**A survey of indium-doped crystals by calculated distance to the site's neighbours and change in volume per atom**

The table below collects the calculated distance to the site's neighbours and change in volume per atom of 12 indium-doped crystals, obtained with LDA in the unnamed code.

```
crystal     crystal structure                      defect  mean distance to neighbours (Å)  change in volume (%)
HfMnO3                    R3c  In-doped, cell of 40 atoms                           2.3270                   1.8
MoN                    P6_3mc  In-doped, cell of 32 atoms                           2.2766                   1.7
VZn3               Cu3Au type  In-doped, cell of 32 atoms                           2.7007                   1.8
GaCuGe2O6                  R3  In-doped, cell of 40 atoms                           2.1063                   2.2
SnPb2Se3                  P-1  In-doped, cell of 24 atoms                           2.9462                  -0.4
SiGe9                     R3m  In-doped, cell of 40 atoms                           2.5286                   1.1
CaF2                 fluorite  In-doped, cell of 24 atoms                           2.3632                   1.6
MgSc4Al2Cd               R-3m  In-doped, cell of 32 atoms                           2.9509                   0.0
AlAgTe2                 I-42d  In-doped, cell of 40 atoms                           2.7672                   1.0
CdPbTe2                  R-3m  In-doped, cell of 28 atoms                           3.0836                  -1.1
Co3Pd                    Pmm2  In-doped, cell of 32 atoms                           2.5780                   1.1
BaSrNb2O6               Fm-3m  In-doped, cell of 30 atoms                           2.0881                   1.4
```

Across the table, the distance to the site's neighbours is largest for In-doped CdPbTe2 (3.0836 Å) and smallest for In-doped BaSrNb2O6 (2.0881 Å). Broadly, the distance to the site's neighbours and the change in volume per atom move in opposite directions, with some exceptions. Against this tendency, In-doped VZn3 has a larger distance to the site's neighbours than In-doped BaSrNb2O6 (2.7007 Å against 2.0881 Å) but a larger change in volume per atom (1.8 % against 1.4 %). The 3 crystals that contain oxygen have a mean distance to the site's neighbours of 2.1738 Å, the others one of 2.6883 Å.